Lattice parameter a and Young's modulus of crystals of space group P-43m that contain tin

For 6 crystals of space group P-43m that contain tin, the table gives the lattice parameter a and Young's modulus that PBEsol calculations in Quantum ESPRESSO yield.

| crystal | a (Å) | Young's modulus (GPa) |
|---|---|---|
| Zr3SnC4 | 5.05 | 107 |
| Si5Sn3 | 5.85 | 105 |
| Si3SnC4 | 4.52 | 354 |
| Sn3P4 | 5.53 | 72 |
| SiSn3C4 | 4.86 | 252 |
| ZrSn3C4 | 5.04 | 162 |

The lattice parameter a ranges from 4.52 Å for Si3SnC4 to 5.85 Å for Si5Sn3. As a rule, the lattice parameter a is smaller where the Young's modulus is higher. Si5Sn3 runs against this tendency: its Young's modulus is higher than that of Sn3P4 (105 GPa against 72 GPa), yet its lattice parameter a is larger (5.85 Å against 5.53 Å).